This entry gives distance to the site's neighbours, maximum atomic spin moment and gap between filled and empty levels for 8 niobium-doped crystals. The values come from PBEsol calculations in the unnamed code.

```
crystal    crystal structure                      defect  mean distance to neighbours (Å)  max. spin moment of an atom (μB)  gap between filled and empty levels (eV)
GeTe                     R3m  Nb-doped, cell of 54 atoms                             2.88                               1.7                                      0.14
ZnS                   P6_3mc  Nb-doped, cell of 32 atoms                             2.42                               1.5                                      0.00
CaF2                fluorite  Nb-doped, cell of 24 atoms                             2.30                               0.7                                      0.00
LiTaO3                   R3c  Nb-doped, cell of 40 atoms                             2.16                               0.7                                      0.29
Zr2HfTiO8              I-42m  Nb-doped, cell of 60 atoms                             2.15                               0.4                                      0.46
Al2O3                   R-3c  Nb-doped, cell of 70 atoms                             2.09                               1.1                                      0.25
SiN2                    Pa-3  Nb-doped, cell of 48 atoms                             2.08                               0.5                                      0.24
Na2MoO4               spinel  Nb-doped, cell of 56 atoms                             1.85                               0.2                                      0.00
```

There is no clear link between distance to the site's neighbours and gap between filled and empty levels here. Crystals that contain oxygen number 4. On average their gap between filled and empty levels is 0.25 eV. For the remaining crystals it is 0.10 eV.